**Density and elastic constant C33 of crystals of four elements**

The table below lists 7 crystals of four elements with their density and elastic constant C33, all calculated with PET-OMat-S in UPET.

| crystal | density (g/cm³) | C33 (GPa) |
|---|---|---|
| BaNbMnAs2 (I-4m2) | 6.291 | 76.5 |
| Ta2Nb3CN4 (I4/mmm) | 10.605 | 504.8 |
| In6Te2SeS12 (I4/m) | 4.024 | 70.7 |
| VInAsN (R3m) | 5.857 | 82.6 |
| Na2CoNiAs2 (P-4m2) | 4.790 | 51.4 |
| ScRuBi2O6 (R3) | 8.166 | 118.2 |
| ZrPdRuSi2 (I-4m2) | 7.485 | 316.9 |

For the elastic constant C33, the two extremes are Ta2Nb3CN4, at 504.8 GPa, and Na2CoNiAs2, at 51.4 GPa. There is a general tendency for the elastic constant C33 to be higher in crystals whose density is higher. Compare BaNbMnAs2 with VInAsN. Although the density of BaNbMnAs2 (6.291 g/cm³) is higher than that of VInAsN (5.857 g/cm³), the elastic constant C33 of BaNbMnAs2 (76.5 GPa) is lower than that of VInAsN (82.6 GPa).